The table covers 10 films with (110) faces that contain hydrogen. Their band gap, ionisation energy and electron affinity were obtained from calculations with HSE06 in VASP. Structure relaxation was done separately, with PBEsol, before these calculations.

<table>
<tr><th>crystal</th><th>crystal structure</th><th>film</th><th>band gap (eV)</th><th>ionisation energy (eV)</th><th>electron affinity (eV)</th></tr>
<tr><td>Cs2PtH2Br4(110)</td><td>–</td><td>8 Å, H at the surface</td><td>3.70</td><td>6.3</td><td>2.610</td></tr>
<tr><td>LiAlH4(110)</td><td>P-43m</td><td>8.5 Å</td><td>4.86</td><td>7.5</td><td>2.591</td></tr>
<tr><td>LiTeH(110)</td><td>Pmc2_1</td><td>11.2 Å</td><td>3.26</td><td>5.5</td><td>2.270</td></tr>
<tr><td>CaH2(110)</td><td>fluorite</td><td>22.8 Å</td><td>1.29</td><td>3.1</td><td>1.843</td></tr>
<tr><td>YbH2(110)</td><td>Pnma</td><td>8.9 Å</td><td>3.94</td><td>5.5</td><td>1.522</td></tr>
<tr><td>Ba2PtH6(110)</td><td>Cmce</td><td>8.2 Å</td><td>2.96</td><td>4.4</td><td>1.399</td></tr>
<tr><td>NaHO(110)</td><td>P2_1/m</td><td>9.4 Å</td><td>4.26</td><td>5.5</td><td>1.241</td></tr>
<tr><td>KHS(110)</td><td>P2_1/m</td><td>9.5 Å</td><td>4.24</td><td>5.4</td><td>1.128</td></tr>
<tr><td>LiH(110)</td><td>rock salt</td><td>14.1 Å</td><td>4.01</td><td>5.0</td><td>1.009</td></tr>
<tr><td>KH(110)</td><td>rock salt</td><td>7.9 Å</td><td>3.23</td><td>4.1</td><td>0.872</td></tr>
</table>

Of all entries, the band gap is largest for LiAlH4(110), at 4.86 eV, and smallest for CaH2(110), at 1.29 eV. The ionisation energy follows the band gap in most cases: a larger band gap, a higher ionisation energy. Compare KHS(110) and Cs2PtH2Br4(110): band gap 4.24 eV and 3.70 eV, ionisation energy 5.4 eV and 6.3 eV. Despite the larger band gap, KHS(110) has the lower ionisation energy.